### Calculation record: mean nearest-neighbour distance, band gap and ionisation energy of films that contain magnesium

The table lists the calculated mean nearest-neighbour distance, band gap and ionisation energy of 9 films that contain magnesium. All values were obtained with r2SCAN in VASP.

| crystal | crystal structure | film | mean nearest-neighbour distance (Å) | band gap (eV) | ionisation energy (eV) |
|---|---|---|---|---|---|
| MgS(11-20) | wurtzite | 6.0 Å | 2.384 | 3.84 | 6.397 |
| MgTe(11-20) | wurtzite | 9.1 Å | 2.740 | 3.35 | 6.197 |
| MgTiO3(001) | C2/m | 19.1 Å | 1.902 | 3.29 | 6.758 |
| MgCdS2(11-20) | P3m1 | 6.1 Å | 2.420 | 3.06 | 6.426 |
| MgPbS2(010) | Pmmn | 11.4 Å | 2.613 | 1.89 | 4.737 |
| Mg2Si(111) | antifluorite | 3.7 Å | 2.692 | 1.16 | 3.655 |
| KMgBi(100) | P4/nmm | 4.9 Å | 3.052 | 1.08 | 3.087 |
| MgGeN2(11-20) | R3m | 4.8 Å | 1.835 | 0.97 | 5.311 |
| MgPbSeS(11-20) | P-6m2 | 5.9 Å | 2.630 | 0.89 | 5.109 |

As a tendency, the crystals with the higher ionisation energies have the smaller mean nearest-neighbour distances. Compared with MgPbS2(010), MgTe(11-20) has a higher ionisation energy (6.197 eV against 4.737 eV) but a mean nearest-neighbour distance that is larger (2.740 Å against 2.613 Å). This pair runs against the tendency.